The table lists isotopically pure lattice thermal conductivity at 300 K, band gap and volume per atom for 6 crystals of space group P3m1 that contain phosphorus, calculated with PBEsol in VASP.

\begin{tabular}{lrrr}
\hline
crystal & lattice thermal conductivity at 300 K, single isotopes (W/(m K)) & band gap (eV) & volume per atom (Å³) \\
\hline
Al2Ga2AsP3 & 46.3 & 1.313 & 20.869 \\
Al3SbAsP & 26.0 & 0.408 & 24.056 \\
Al3SbP2 & 25.6 & 0.148 & 23.155 \\
AlGa2Sb2P & 19.0 & 0.000 & 25.928 \\
Ga2InAs2P & 16.0 & 0.000 & 23.575 \\
In3SbAsP & 9.5 & 0.000 & 29.317 \\
\hline
\end{tabular}

Where the band gap is larger, the isotopically pure lattice thermal conductivity at 300 K is usually higher too.